Using SIESTA at the vdW-DF level, the minimum direct gap and effective electron mass were worked out for 6 crystals that contain zirconium, as the table shows. Before these calculations, the crystal structures had been relaxed with PBE. The column of mean atomic masses derived from the formulas, not from the calculations.

```
crystal	structure	minimum direct gap (eV)	mean atomic mass (u)	electron mass (mₑ)
ZrHfSiGeO8	Cm	3.74	42	1.032
Sr2ZrSnO6	Amm2	2.67	48	0.313
Sr2ZrHfO6	Amm2	3.94	54	0.610
Sr2ZrPbO6	Amm2	1.01	57	0.260
PbZrO3	Amm2	3.06	69	0.373
ZrSn2Pb3O9	Pmm2	1.68	73	0.363
```

Broadly, the crystals with the larger minimum direct gaps were also those with the larger effective electron masses. Not every pair followed this tendency. Sr2ZrSnO6 had the larger minimum direct gap (2.67 eV against 1.68 eV for ZrSn2Pb3O9), yet its effective electron mass was smaller: 0.313 mₑ against 0.363 mₑ. The largest minimum direct gap belonged to Sr2ZrHfO6 (3.94 eV), the smallest to Sr2ZrPbO6 (1.01 eV).